Computed surface energy and mean nearest-neighbour distance for films with (110) faces

We calculate the surface energy and mean nearest-neighbour distance of 8 films with (110) faces with PET-OMat-S, using UPET, and collect the values in the table below.

| crystal | crystal structure | film | surface energy (J/m²) | mean nearest-neighbour distance (Å) |
|---|---|---|---|---|
| KTlI2(110) | P4/mmm | 9.2 Å | 0.095 | 3.648 |
| MgHgS2(110) | P4/mmm | 10.7 Å | 0.211 | 2.636 |
| NaCl(110) | rock salt | 10.1 Å | 0.319 | 2.769 |
| InP(110) | rock salt | 7.7 Å | 0.507 | 2.634 |
| LuYMgAl(110) | F-43m | 10.2 Å | 1.000 | 3.100 |
| CoNi2Pt3(110) | P4/mmm | 5.7 Å | 2.174 | 2.602 |
| HfNiSi(110) | half-Heusler | 6.1 Å | 2.206 | 2.411 |
| MnFe2Co(110) | P4mm | 4.0 Å | 2.451 | 2.434 |

In general, the mean nearest-neighbour distance falls as the surface energy rises, although not in every case. The tendency does not hold between LuYMgAl(110) and MgHgS2(110): the surface energy is 1.000 J/m² for LuYMgAl(110) and 0.211 J/m² for MgHgS2(110), but the mean nearest-neighbour distance is 3.100 Å for LuYMgAl(110) and 2.636 Å for MgHgS2(110), so LuYMgAl(110) has the larger mean nearest-neighbour distance.